**Mean nearest-neighbour distance, maximum zone-centre phonon frequency without LO shift and refractive index of crystals of space group Cmmm**

These are calculated values, not measured ones: mean nearest-neighbour distance, maximum zone-centre phonon frequency without LO shift and refractive index for 8 crystals of space group Cmmm, computed with PBEsol using Quantum ESPRESSO. The mean atomic mass follows from the formula alone and was not computed.

```
crystal  mean atomic mass (u)  mean nearest-neighbour distance (Å)  max. phonon at Γ, no LO shift (cm⁻¹)  long-wavelength refractive index
TlBiCl4                 92.53                                 2.76                                253.51                              2.03
Ca3CdO4                 37.08                                 2.36                                467.94                              2.07
Mg5ZnO6                 23.57                                 2.10                                558.07                              1.89
HfSn3O8                 55.22                                 2.07                                751.72                              2.15
ZrHfO4                  55.62                                 2.09                                785.32                              2.21
SnSiO4                  35.13                                 1.84                                825.82                              2.03
HfSiO4                  45.10                                 1.85                                849.71                              2.07
Si3SnO8                 27.58                                 1.81                                894.06                              1.94
```

The refractive index ranges from 1.89 for Mg5ZnO6 up to 2.21 for ZrHfO4. There is a tendency for the refractive index to be higher where the mean atomic mass is higher.

TlBiCl4 has a higher mean atomic mass than Ca3CdO4 (92.53 u vs. 37.08 u), yet the refractive index of TlBiCl4 is lower: 2.03 vs. 2.07. The 3 crystals that contain hafnium have a mean refractive index of 2.14, against 1.99 for the rest.